## Calculated density and maximum atomic spin moment across crystals that contain oxygen

Listed below are 20 crystals that contain oxygen, each with its density and maximum atomic spin moment as calculated with PBE in the unnamed plane-wave code.

```
crystal              density (g/cm³)  max. spin moment of an atom (μB)
MnRuO3 (R3c)                   6.554                             3.005
MnNi6O8 (Fm-3m)                6.004                             2.429
Ti2GaCuO6 (P4/mmm)             4.742                             0.102
CaMnO2 (I4_1/amd)              4.241                             4.168
CaLi2Mn3O8 (R-3m)              3.542                             2.474
Ba2Ca2TiRuO8 (Amm2)            5.259                             1.009
Ba2YCo4O8 (Cmmm)               6.006                             1.943
HfTi2VO8 (Pmmm)                5.653                             0.829
HfV3O8 (Immm)                  5.961                             0.854
VO2 (I4/m)                     3.782                             0.791
MnH4Cl2O2 (C2/m)               2.096                             4.123
BaSrRu2O6 (I-42m)              6.782                             1.012
Lu2ScTiO6 (I4/m)               7.528                             0.427
NbIr2RuO8 (Cmm2)               8.743                             0.329
Ti2GeO4 (spinel)               4.516                             0.546
Mg4CuO5 (I4/m)                 4.148                             0.598
Zr11VO24 (Pmm2)                5.795                             0.731
La2NiSiO6 (P-1)                6.737                             1.567
MnBiSO2 (P4mm)                 6.643                             3.185
VO2 (fluorite)                 5.149                             0.948
```

With 4.168 μB, CaMnO2 has the largest maximum atomic spin moment in the table, and Ti2GaCuO6 has the smallest, at 0.102 μB. Judging from this table, the maximum atomic spin moment says little about the density. Among the 6 crystals that contain manganese, the mean maximum atomic spin moment is 3.231 μB, compared with 0.835 μB for the remaining ones.